**A table of elastic constant C33, mean nearest-neighbour distance, elastic constant C13 and elastic constant C12 for crystals that contain copper**

For this table we took 10 crystals that contain copper and ran SevenNet-l3i5 calculations in SevenNet 0.13.0 to get their elastic constant C33, mean nearest-neighbour distance, elastic constant C13 and elastic constant C12.

```
crystal     structure  C33 (GPa)  mean nearest-neighbour distance (Å)  C13 (GPa)  C12 (GPa)
Zr4CuHg        P4/mmm      105.3                                2.999       91.7      77.91
ZnCu2SiO4       P-3m1      367.4                                1.880      117.5     105.54
CuIr        NiAs type      310.3                                2.667      145.5     230.50
NbVCo3Cu3       P-4m2      251.1                                2.525      172.7     217.51
Ba2CuS3           P-6       37.5                                2.501       14.0      33.35
Al4CuRu          R-3m      145.3                                2.525       74.8      76.02
Mn2Cu2PbAs       P4mm      149.5                                2.640       45.3      46.63
GaCuO2           P3m1      185.5                                1.908       98.2      91.05
Ti2Al8NiCu     P4/mmm      203.0                                2.568       74.2      80.18
Al4CoCu2Rh     P4/mmm      222.3                                2.536      133.6     157.72
```

The largest mean nearest-neighbour distance in the table belonged to Zr4CuHg (2.999 Å), and the smallest mean nearest-neighbour distance belonged to ZnCu2SiO4 (1.880 Å). Put side by side, mean nearest-neighbour distance and elastic constant C33 showed no clear relation for these crystals. Ba2CuS3 and Al4CoCu2Rh had nearly the same mean nearest-neighbour distance, 2.501 Å and 2.536 Å, but clearly different elastic constants C33, 37.5 GPa and 222.3 GPa.